Below are defect formation energy and gap between filled and empty levels of 10 point defects in crystals that contain selenium, all computed with PBEsol in GPAW.

| crystal | crystal structure | defect | defect formation energy (eV) | gap between filled and empty levels (eV) |
|---|---|---|---|---|
| Zn2SeS | R3m | S vacancy, cell of 27 atoms | 3.748 | 1.89 |
| Mg2Zn3SeS4 | R3m | Se-on-S antisite (site 2 of 4), cell of 30 atoms | 0.288 | 1.80 |
| Ga2CdSe4 | I-4 | Se vacancy, +3% biaxial strain in the (001) plane, cell of 34 atoms | 2.343 | 1.46 |
| InTlSe2 | I4/mcm | Tl-on-In antisite, cell of 32 atoms | 0.953 | 0.29 |
| Pb6SeS5 | P-3m1 | Se-on-S antisite (site 2 of 3), cell of 36 atoms | 0.087 | 0.10 |
| Ga2SeS2 | Cc | Ga interstitial, cell of 31 atoms | 1.725 | 0.00 |
| BiSb3Te3Se3 | – | Se-on-Sb antisite (next to 1 Se and 5 Te), sheet, cell of 20 atoms | 1.162 | 0.00 |
| PdSeS | P2_1/c | Pd vacancy (site 1 of 2), cell of 23 atoms | 1.614 | 0.00 |
| Ga5CuSe8 | P-42m | Ga vacancy (site 2 of 2), cell of 27 atoms | 2.734 | 0.00 |
| Ag2WGeSe6 | R3 | W-on-Ag antisite (site 1 of 2), cell of 30 atoms | 0.428 | 0.00 |

Defect formation energy and gap between filled and empty levels are not clearly related in these data.